Crystals of space group P6_3/mmc that contain molybdenum: calculated elastic constant C11, Young's modulus and Poisson's ratio

Calculated elastic constant C11, Young's modulus and Poisson's ratio of 11 crystals of space group P6_3/mmc that contain molybdenum are collected in the table. All values were obtained with PET-OMat-S in UPET 0.3.1.

```
crystal	C11 (GPa)	Young's modulus (GPa)	Poisson's ratio
Mn2Mo	388	251.12	0.338
Ni2Mo	382	272.75	0.304
AlMo3C2	326	267.80	0.288
AlMo4C3	358	294.70	0.269
Co2Mo	360	275.28	0.268
MoN	582	511.88	0.261
WMo2N3	555	543.64	0.240
ScMoC2	434	348.71	0.236
NbMoN2	572	549.70	0.224
TaMoN2	628	589.56	0.224
CrMoC2	584	582.31	0.222
```

The highest Poisson's ratio in the set belongs to Mn2Mo, at 0.338, while CrMoC2 has the lowest Poisson's ratio, at 0.222. Where the Young's modulus is higher, the Poisson's ratio is usually lower. Ni2Mo departs from this trend. Its Young's modulus is higher than that of AlMo3C2 (272.75 GPa against 267.80 GPa), yet its Poisson's ratio is higher (0.304 against 0.288). The mean Poisson's ratio is 0.237 among the 4 crystals that contain nitrogen and 0.275 among the rest.